Here we look at 13 crystals that contain tungsten. Their density, bulk modulus and minimum optical phonon frequency, given in the table, come from calculations with PBEsol carried out in the unnamed plane-wave code.

<table>
<tr><th>crystal</th><th>structure</th><th>density (g/cm³)</th><th>bulk modulus (GPa)</th><th>min. optical phonon at Γ (cm⁻¹)</th></tr>
<tr><td>W3Si4Ge2</td><td>C2/m</td><td>10.8</td><td>218.0</td><td>145.8</td></tr>
<tr><td>CrWSi4</td><td>C2/m</td><td>7.7</td><td>219.0</td><td>190.8</td></tr>
<tr><td>TaNb2WC4</td><td>P4/mmm</td><td>11.5</td><td>343.9</td><td>123.4</td></tr>
<tr><td>Ta2WN3</td><td>P-6m2</td><td>15.6</td><td>375.7</td><td>118.2</td></tr>
<tr><td>Cu4W</td><td>I4/m</td><td>11.9</td><td>201.1</td><td>135.3</td></tr>
<tr><td>Al5CuWMo</td><td>P4/mmm</td><td>6.9</td><td>159.8</td><td>97.2</td></tr>
<tr><td>W2SiC</td><td>P-6m2</td><td>13.6</td><td>300.5</td><td>145.0</td></tr>
<tr><td>Nb5Cr4W</td><td>P4/mmm</td><td>9.6</td><td>225.5</td><td>41.1</td></tr>
<tr><td>VW2Si6</td><td>C2/m</td><td>8.3</td><td>216.8</td><td>166.7</td></tr>
<tr><td>WMo3</td><td>P2/m</td><td>12.7</td><td>291.1</td><td>141.4</td></tr>
<tr><td>AlW2</td><td>Fmmm</td><td>14.2</td><td>233.3</td><td>-74.7</td></tr>
<tr><td>Pd4W</td><td>I4/m</td><td>13.9</td><td>245.1</td><td>128.7</td></tr>
<tr><td>NbNiWMo</td><td>F-43m</td><td>12.1</td><td>247.0</td><td>130.6</td></tr>
</table>

The density is highest for Ta2WN3, at 15.6 g/cm³, and lowest for Al5CuWMo, at 6.9 g/cm³. Broadly speaking, the crystals with a higher bulk modulus are also those with a higher density, though the link is a tendency rather than a rule. One exception is TaNb2WC4 compared with AlW2. Its bulk modulus of 343.9 GPa exceeds the 233.3 GPa of AlW2, while its density of 11.5 g/cm³ is lower than the 14.2 g/cm³ of AlW2. Before reading the table further, recall the convention used for phonon frequencies. A negative value stands for an imaginary frequency, so any crystal showing one cannot be stable in the structure that was computed.